We compute the mean nearest-neighbour distance and shear modulus of 19 crystals of two elements with PBE, using VASP, and collect the results in the table. The mean atomic mass does not come from the calculations but follows from the formula.

\begin{tabular}{lrrr}
\hline
crystal & mean nearest-neighbour distance (Å) & mean atomic mass (u) & shear modulus (GPa) \\
\hline
CsHg2 (cubic Laves) & 3.65 & 178 & 3 \\
CuCl (rock salt) & 2.57 & 49 & 4 \\
CaTe2 (Pa-3) & 2.93 & 98 & 10 \\
GdTl3 (Cu3Au type) & 3.40 & 193 & 16 \\
TaAl12 (Im-3) & 2.78 & 39 & 23 \\
YSe (rock salt) & 2.89 & 84 & 30 \\
AuPd (CsCl type) & 2.79 & 152 & 31 \\
WS3 (ReO3 type) & 2.34 & 70 & 42 \\
Hf2Zn (I4/mmm) & 2.92 & 141 & 56 \\
AgPt3 (Cu3Au type) & 2.83 & 173 & 63 \\
ScAl2 (cubic Laves) & 2.84 & 33 & 69 \\
WN (wurtzite) & 2.01 & 99 & 71 \\
Ni3Pt (Cu3Au type) & 2.58 & 93 & 91 \\
FePt (P4/mmm) & 2.70 & 125 & 94 \\
ReO3 (ReO3 type) & 1.90 & 59 & 124 \\
NiRu2 (CdI2 type) & 2.62 & 87 & 132 \\
GaN (rock salt) & 2.14 & 42 & 139 \\
VB (rock salt) & 2.14 & 31 & 142 \\
SiC (R-3m) & 1.76 & 20 & 161 \\
\hline
\end{tabular}

Crystals with a larger mean nearest-neighbour distance mostly have a lower shear modulus. An exception is Hf2Zn, whose mean nearest-neighbour distance of 2.92 Å is larger than that of CuCl (2.57 Å), while its shear modulus, 56 GPa, is higher than that of CuCl, 4 GPa.